**Calculated formation energy and volume per atom of crystals of two elements**

In MACE 0.3.16, with MACE-MPA-0, the formation energy and volume per atom were calculated for 7 crystals of two elements, and the table reports the results.

| crystal | structure | formation energy (eV/atom) | volume per atom (Å³) |
|---|---|---|---|
| Ag2Te | P2_1/c | -0.082 | 23.5 |
| W3Mo | R-3m | -0.002 | 15.9 |
| LiPb | Fd-3m | -0.162 | 25.8 |
| ScAs | zinc blende | -0.890 | 29.1 |
| MgSn | Pmmn | -0.091 | 24.5 |
| SiC | Pmma | 0.164 | 10.7 |
| Nb3Pt | Pm-3n | -0.431 | 17.5 |

At 29.1 Å³, the volume per atom of ScAs is the largest in the set. That of SiC, 10.7 Å³, is the smallest. In general, a larger volume per atom goes with a lower formation energy in this table. Compare MgSn and Nb3Pt. Although the volume per atom of MgSn is larger (24.5 Å³ against 17.5 Å³), its formation energy (-0.091 eV/atom) is higher than the -0.431 eV/atom of Nb3Pt.